## Calculated distance to the site's neighbours and change in volume per atom of point defects in crystals that contain selenium

The distance to the site's neighbours and change in volume per atom of 13 point defects in crystals that contain selenium were obtained from PBE calculations run in VASP, and the results are tabulated here.

\begin{tabular}{lrrrr}
\hline
crystal & crystal structure & defect & mean distance to neighbours (Å) & change in volume (\%) \\
\hline
Mg2Cd2Te3Se & Amm2 & P-doped, cell of 32 atoms & 2.55 & -0.80 \\
MgHgSe2 & R3m & 12.5\% As & 2.60 & -0.38 \\
Pb5SeS4 & Immm & 25\% P & 2.94 & -1.75 \\
Cd2SeS & P3m1 & 8.33\% As & 2.62 & -0.09 \\
SnSeS & Cm & 25\% As & 2.76 & -0.90 \\
ZnCd2Hg3Se6 & Cm & 8.33\% Cl & 3.08 & 3.63 \\
Cd4TeSe3 & P3m1 & 8.33\% Sb & 2.79 & 1.12 \\
Bi2SeO2 & I4/mmm & Sn-doped, cell of 25 atoms & 2.25 & -0.90 \\
CdHgTeSe & R3m & In-doped, cell of 28 atoms & 2.79 & 1.15 \\
CdSe & wurtzite & 12.5\% I & 3.07 & 6.06 \\
MgCdSn2Se4 & Cmmm & 25\% Cl & 3.08 & 5.08 \\
CdPd5Se & P4/mmm & 20\% Pt & 2.83 & 0.21 \\
Na2Se & antifluorite & Sr-doped, cell of 48 atoms & 2.99 & 2.64 \\
\hline
\end{tabular}

The distance to the site's neighbours tended to follow the change in volume per atom. Crystals whose change in volume per atom was larger generally showed a larger distance to the site's neighbours. Cd2SeS with 8.33% As and Pb5SeS4 with 25% P went against this. With a change in volume per atom of −0.09 %, Cd2SeS with 8.33% As exceeded Pb5SeS4 with 25% P, at −1.75 %, yet the distance to the site's neighbours of Cd2SeS with 8.33% As was 2.62 Å and thus smaller than the 2.94 Å of Pb5SeS4 with 25% P.